Table of density and volume per atom for crystals that contain zinc

With bond-order in LAMMPS, the density and volume per atom were calculated for 15 crystals that contain zinc, and the table collects the results. Unlike the other columns, the mean atomic mass is fixed by the formula alone.

| crystal | density (g/cm³) | volume per atom (Å³) | mean atomic mass (u) |
|---|---|---|---|
| ZnTe (P6_3mc) | 5.8 | 27.396 | 96 |
| ZnTe (wurtzite) | 5.8 | 27.410 | 96 |
| Zn5CdTe6 (P31m) | 5.9 | 28.412 | 100 |
| Zn3CdTe4 (P6_3mc) | 5.9 | 28.959 | 102 |
| Zn3CdTe4 (P3m1) | 5.9 | 28.927 | 102 |
| Zn2CdTe3 (C222_1) | 5.9 | 29.479 | 104 |
| Zn2CdTe3 (I-4m2) | 5.9 | 29.470 | 104 |
| ZnCdTe2 (Pmc2_1) | 5.9 | 30.574 | 108 |
| ZnCdTe2 (Cm) | 5.9 | 30.593 | 108 |
| ZnCd2Te3 (P3m1) | 5.9 | 31.756 | 112 |
| ZnCd2Te3 (I-4m2) | 5.9 | 31.724 | 112 |
| ZnCd2Te3 (Imm2) | 5.9 | 31.670 | 112 |
| ZnCd3Te4 (Cm) | 5.9 | 32.275 | 114 |
| ZnCd3Te4 (P-43m) | 5.9 | 32.261 | 114 |
| ZnCd5Te6 (P31m) | 5.9 | 32.856 | 116 |

The volume per atom ranges from 27.396 Å³ for ZnTe (P6_3mc) to 32.856 Å³ for ZnCd5Te6. Where the volume per atom is larger, the mean atomic mass is mostly higher too.